I ran 16 crystals that contain aluminium through Elk at the LDA level. The table gives their minimum direct gaps. The structures were relaxed with PBE before these calculations. The mean atomic mass only depends on the formula. It isn't one of the calculated values.

| crystal | structure | minimum direct gap (eV) | mean atomic mass (u) |
|---|---|---|---|
| AlN | P6_3/mmc | 3.3 | 20.5 |
| AlN | NiAs type | 4.9 | 20.5 |
| AlN | wurtzite | 4.1 | 20.5 |
| ScAlN2 | P4/mmm | 0.6 | 25.0 |
| AlP | wurtzite | 2.2 | 29.0 |
| YAlO3 | cubic perovskite | 3.4 | 32.8 |
| AlCl3 | R-3c | 3.0 | 33.3 |
| Al3GaP4 | P-43m | 1.5 | 34.3 |
| GaAlP2 | P-4m2 | 1.6 | 39.7 |
| InAlN2 | P4/mmm | 2.1 | 42.5 |
| AlGa2InP4 | Pm | 0.9 | 50.6 |
| LuAlGaN3 | Imm2 | 1.5 | 52.3 |
| Al3Sb2P | I-4m2 | 0.7 | 59.2 |
| GaAlAs2 | R3m | 0.5 | 61.6 |
| AlGa2As3 | I-4m2 | 0.4 | 65.2 |
| GaAlSb2 | P-4m2 | 0.2 | 85.1 |

- For minimum direct gap, AlN (NiAs type) is at the top with 4.9 eV. GaAlSb2 is at the bottom with 0.2 eV.
- If you sort by minimum direct gap, the mean atomic mass mostly drops as you go. A larger minimum direct gap tends to mean a lower mean atomic mass.
- ScAlN2 and InAlN2 are a counterexample. With 2.1 eV against 0.6 eV, InAlN2 has the larger minimum direct gap. But its mean atomic mass is higher: 42.5 u, against 25.0 u for ScAlN2.